Mean nearest-neighbour distance and Young's modulus in a set of crystals of space group P2_1/m

For 7 crystals of space group P2_1/m the calculated mean nearest-neighbour distance and Young's modulus are given below. The calculations used PET-OMat-S+D3(BJ) and were run in UPET.

| crystal | mean nearest-neighbour distance (Å) | Young's modulus (GPa) |
|---|---|---|
| Hg2SeS | 2.436 | 28.1 |
| Si2GeN4 | 1.748 | 263.6 |
| TiS3 | 2.247 | 66.7 |
| HfS3 | 2.327 | 66.2 |
| Ge2SiN4 | 1.779 | 228.2 |
| ZrS3 | 2.337 | 62.3 |
| BiSbSe2I2 | 2.867 | 23.2 |

The largest mean nearest-neighbour distance in the table belongs to BiSbSe2I2 (2.867 Å), the smallest to Si2GeN4 (1.748 Å). Sorted by mean nearest-neighbour distance, the crystals stand in exactly the reverse order of that by Young's modulus, without exception.